Worked example: ionisation energy, band gap and electron affinity of films with (110) faces

For 14 films with (110) faces, the ionisation energy, band gap and electron affinity are given in the following table. The values were obtained from calculations with HSE06@PBE in GPAW. A different method, PBEsol, had been used to relax the crystal structures before these calculations were made.

| crystal | crystal structure | film | ionisation energy (eV) | band gap (eV) | electron affinity (eV) |
|---|---|---|---|---|---|
| CsCl(110) | CsCl type | 5.7 Å | 6.462 | 5.60 | 0.864 |
| Y2Si2O7(110) | C2/m | 10.7 Å | 7.650 | 5.94 | 1.712 |
| Li3Sb(110) | Fm-3m | 9.2 Å | 4.031 | 1.40 | 2.632 |
| Si(110) | diamond | 5.8 Å, H-capped | 5.235 | 2.16 | 3.074 |
| ZnS(110) | zinc blende | 11.4 Å | 6.866 | 3.59 | 3.274 |
| GaP(110) | zinc blende | 3.8 Å | 6.032 | 2.56 | 3.470 |
| PbS(110) | rock salt | 16.7 Å | 4.851 | 1.36 | 3.494 |
| MgS(110) | rock salt | 5.5 Å | 5.375 | 1.77 | 3.601 |
| BN(110) | zinc blende | 14.0 Å | 7.598 | 3.98 | 3.621 |
| GaN(110) | zinc blende | 7.9 Å | 6.627 | 2.76 | 3.864 |
| SnS(110) | Pnma | 5.6 Å | 5.472 | 1.33 | 4.141 |
| BeSnP2(110) | – | 10 Å, P at the surface | 5.613 | 1.05 | 4.562 |
| GaAs(110) | zinc blende | 6.0 Å | 5.338 | 0.76 | 4.574 |
| Cd2As2O7(110) | C2/m | 5.5 Å | 8.870 | 3.83 | 5.040 |

A higher ionisation energy mostly goes with a larger band gap in this table, but not in every case. An exception to this tendency is formed by BeSnP2(110) and Si(110). The ionisation energy of BeSnP2(110) is higher (5.613 eV against 5.235 eV), yet its band gap (1.05 eV) is smaller than that of Si(110) (2.16 eV). The largest band gap in the table is found for Y2Si2O7(110) (5.94 eV), and the smallest band gap for GaAs(110) (0.76 eV).